# Substitution energy and distance to the site's neighbours computed for sulfur-doped crystals

The data set contains 11 sulfur-doped crystals. For each, the substitution energy and distance to the site's neighbours were calculated with PBE, using Quantum ESPRESSO.

```
crystal    crystal structure                                                             defect  substitution energy (eV)  mean distance to neighbours (Å)
Ga2PN                  P-4m2                                          S-doped, cell of 32 atoms                      −1.2                            2.474
Ge3N4                 P6_3/m                                          S-doped, cell of 28 atoms                       2.6                            2.274
ZrHf2C3                 Immm                                          S-doped, cell of 30 atoms                      −0.9                            2.498
Hf3TiC2N2               P4mm                                          S-doped, cell of 32 atoms                       1.1                            2.476
Si3N4                 P6_3/m                                          S-doped, cell of 42 atoms                       5.6                            2.158
Si5GeN8                   Pm                                          S-doped, cell of 28 atoms                       4.6                            2.179
Mo4BP2C                P-3m1                                          S-doped, cell of 32 atoms                       0.2                            2.636
Zn4TeSe3               P-43m                                          S-doped, cell of 32 atoms                      −0.8                            2.381
ZnO                rock salt                                          S-doped, cell of 32 atoms                       2.6                            2.339
Ti2NbN3                P-3m1                                          S-doped, cell of 24 atoms                       2.3                            2.375
HfN                NiAs type  S-doped, −3% biaxial strain in the (0001) plane, cell of 36 atoms                       3.4                            2.382
```

The distance to the site's neighbours and the substitution energy broadly move in opposite directions: where the distance to the site's neighbours is larger, the substitution energy is usually lower. The tendency does not hold for S-doped Mo4BP2C and S-doped Ga2PN. Although the distance to the site's neighbours of S-doped Mo4BP2C is larger (2.636 Å compared with 2.474 Å), its substitution energy, 0.2 eV, is higher than that of S-doped Ga2PN, −1.2 eV.